## The lattice parameter b, lattice parameter a and formation energy of crystals of space group Pmm2 that contain iodine, calculated

For 6 crystals of space group Pmm2 that contain iodine, the table shows lattice parameter b, lattice parameter a and formation energy. These are results of PET-OMAD-S calculations run in UPET.

\begin{tabular}{lrrr}
\hline
crystal & b (Å) & a (Å) & formation energy (eV/atom) \\
\hline
BaPbPI & 5.15 & 4.3065 & -0.6329 \\
BaCaAsI & 5.10 & 4.9020 & -1.1619 \\
BaCaPI & 4.95 & 4.7346 & -1.1470 \\
SrCaAsI & 4.92 & 4.8655 & -1.1597 \\
SrCaPI & 4.81 & 4.7155 & -1.1509 \\
BaCaIN & 4.25 & 3.9819 & -1.0446 \\
\hline
\end{tabular}

BaCaAsI has the largest lattice parameter a in the table, at 4.9020 Å, and BaCaIN the smallest, at 3.9819 Å. Crystals with a larger lattice parameter a mostly have a lower formation energy. BaPbPI and BaCaIN are an exception. The lattice parameter a of BaPbPI, 4.3065 Å, exceeds that of BaCaIN, 3.9819 Å, yet the formation energy of BaPbPI is higher: −0.6329 eV/atom against −1.0446 eV/atom.